# A computational survey of density of states near the Fermi level and change in volume per atom in point defects in crystals that contain gold

Calculated values of the density of states near the Fermi level and change in volume per atom are presented for 16 point defects in crystals that contain gold. The calculations were carried out with the unnamed code at the PBEsol level.

```
crystal      crystal structure                                             defect  DOS within 0.4 eV of the Fermi level (states/eV per atom)  change in volume (%)
Co2AuSn                   Pmmm      25% In, +1% biaxial strain in the (100) plane                                                       1.14                   0.9
Ni3Au3Sn2                 R-3m                                           8.33% Zn                                                       0.47                  -0.9
Ti2CuAuSi4               P-4m2                         Hf-doped, cell of 32 atoms                                                       0.43                   1.3
CuAu2Sn3                  R-3c                                             25% In                                                       0.39                   4.6
Au                         fcc                         Zr-doped, cell of 27 atoms                                                       0.39                   0.9
In3Cu2Au2Sn               P3m1                                           12.5% Ni                                                       0.38                  -1.5
Au2PdSn3                  R-3c                                           8.33% Ga                                                       0.37                  -1.4
NbAu2                   P6/mmm                         Hf-doped, cell of 27 atoms                                                       0.34                   0.6
Cu5Au3Sn8                 P2/m                                           6.25% Ga                                                       0.34                  -1.2
Cu3AuSn4                 P-3m1                                             25% Ge                                                       0.33                  -4.0
AgAuHg2                   Pmm2  12.5% Pd, −1.5% biaxial strain in the (001) plane                                                       0.31                  -0.8
Cu3Au               Cu3Au type                         In-doped, cell of 32 atoms                                                       0.31                   0.8
In2CuAu3                  P4mm                         Hg-doped, cell of 24 atoms                                                       0.30                   1.7
AgAu3               Cu3Au type                         Pd-doped, cell of 32 atoms                                                       0.29                  -0.4
Zn5Au                    P-62m                                             20% Al                                                       0.19                   3.1
BeAu                     P2_13                         Ga-doped, cell of 32 atoms                                                       0.14                  -0.2
```

Co2AuSn with 25% In shows the highest density of states near the Fermi level of the set (1.14 states/eV per atom). At the other end lies Ga-doped BeAu, with 0.14 states/eV per atom. Within this set, the density of states near the Fermi level shows no evident dependence on the change in volume per atom.